**Calculated minimum optical phonon frequency and elastic constant C11 of crystals of three elements**

For this exercise, the minimum optical phonon frequency and elastic constant C11 of 15 crystals of three elements were calculated with PBEsol, using VASP, and collected in the table below.

| crystal | structure | min. optical phonon at Γ (cm⁻¹) | C11 (GPa) |
|---|---|---|---|
| KTlI2 | P-3m1 | 41.21 | 18.3 |
| Cs2PdF6 | Fm-3m | 60.14 | 26.8 |
| CsAlSe2 | Fd-3m | -94.60 | 34.5 |
| ZnHg2S3 | I-4m2 | 23.70 | 97.2 |
| Cd3SnS4 | P4/mmm | 42.80 | 114.8 |
| In3P2N | P3m1 | 44.94 | 120.0 |
| NaZnF3 | cubic perovskite | -87.75 | 148.0 |
| CaZn2O3 | P3m1 | 53.69 | 159.1 |
| HfInAu2 | Heusler | 86.09 | 161.7 |
| Sc3SnN | Pm-3m | 152.65 | 233.5 |
| AlCuPt2 | I-4m2 | 115.50 | 248.8 |
| Mn2CoNi | P4/mmm | 195.62 | 263.4 |
| Zr2BC | P-3m1 | 217.63 | 317.7 |
| YInN2 | P4/mmm | 114.98 | 321.1 |
| MoSiC2 | P3m1 | 85.27 | 342.6 |

When the crystals were compared by elastic constant C11 and by minimum optical phonon frequency, a higher elastic constant C11 was mostly matched by a higher minimum optical phonon frequency. One exception was NaZnF3. Its elastic constant C11 of 148.0 GPa was higher than the 26.8 GPa of Cs2PdF6, but its minimum optical phonon frequency of -87.75 cm⁻¹ was lower than the 60.14 cm⁻¹ of Cs2PdF6. We split the table into the 3 crystals that contain zinc and the others. The mean minimum optical phonon frequency was -3.45 cm⁻¹ for the first group and 88.52 cm⁻¹ for the second. In the table of phonon frequencies, a negative value stood for an imaginary frequency, which meant that the structure was not stable in this form.